## Crystals of space group I4/mmm compared by elastic constant C13 and volume per atom

Here we look at 21 crystals of space group I4/mmm. For each one, the table gives the elastic constant C13 and volume per atom, calculated with MACE-MPA-0 using MACE 0.3.16.

| crystal | C13 (GPa) | volume per atom (Å³) |
|---|---|---|
| Cu2Ir | 152.14 | 12.9 |
| Hf2TaC3 | 145.99 | 12.0 |
| Hf2Ti2VN5 | 144.40 | 10.5 |
| Co3Pd2 | 144.15 | 12.9 |
| Nb8Sn | 128.89 | 18.7 |
| AlCu5Au2 | 127.70 | 13.8 |
| HfTi2CN2 | 122.29 | 10.6 |
| WAs2 | 118.74 | 17.8 |
| ZrCo2Sn2 | 110.78 | 18.2 |
| AlCd2Cu5 | 99.30 | 14.3 |
| Ru2Ge3 | 89.06 | 14.6 |
| Hg4Pd5 | 81.03 | 18.1 |
| Sr2AlO4 | 69.95 | 13.4 |
| CdFe4P4S | 59.47 | 18.0 |
| ZnCd2N2 | 57.03 | 14.9 |
| ThAl8Fe4 | 56.63 | 15.0 |
| Ba2TiTe4 | 24.83 | 36.6 |
| CsTi2P2 | 17.01 | 26.0 |
| La4InTe3 | 10.82 | 34.5 |
| SrSi2 | 3.52 | 28.1 |
| SrGe2 | −1.64 | 29.4 |

Of all the crystals in the table, Cu2Ir has the highest elastic constant C13, 152.14 GPa, and SrGe2 has the lowest, −1.64 GPa. Crystals with a higher elastic constant C13 mostly have a smaller volume per atom. Here is one case that does not fit: the elastic constant C13 is 128.89 GPa for Nb8Sn and 69.95 GPa for Sr2AlO4, while the volume per atom is 18.7 Å³ for Nb8Sn and 13.4 Å³ for Sr2AlO4, so Nb8Sn has the larger volume per atom of the two. Likewise, ZrCo2Sn2 has a higher elastic constant C13 than ZnCd2N2 (110.78 GPa and 57.03 GPa), and still its volume per atom (18.2 Å³) is larger than that of ZnCd2N2 (14.9 Å³). If you take only the 3 crystals that contain strontium, their elastic constant C13 averages 23.94 GPa, compared with 93.90 GPa for the rest.